Defect formation energy and maximum shift of a host atom of rhenium vacancies

For 7 rhenium vacancies, the table gives the defect formation energy and maximum shift of a host atom as calculated with r2SCAN using VASP.

| crystal | crystal structure | defect | defect formation energy (eV) | max. shift of a host atom (Å) |
|---|---|---|---|---|
| Cs2ReCl6 | Fm-3m | Re vacancy, cell of 35 atoms | 8.225 | 0.6 |
| RuReB4 | P-6m2 | Re vacancy, cell of 23 atoms | 6.052 | 0.1 |
| ReO3 | ReO3 type | Re vacancy, cell of 31 atoms | 12.547 | 0.1 |
| ReMoTe2S2 | Imm2 | Re vacancy, cell of 23 atoms | 2.386 | 0.2 |
| Re2C | P6_3/mmc | Re vacancy, cell of 23 atoms | 4.527 | 0.1 |
| IrRe3 | I4/mmm | Re vacancy (site 2 of 2), cell of 31 atoms | 2.979 | 0.1 |
| ReSeS | F-43m | Re vacancy, cell of 23 atoms | 3.213 | 0.2 |

Sorting the table by maximum shift of a host atom leaves the defect formation energy without a clear pattern. The Re vacancy in ReO3 has the highest defect formation energy in the table (12.547 eV). The lowest belongs to the Re vacancy in ReMoTe2S2 (2.386 eV).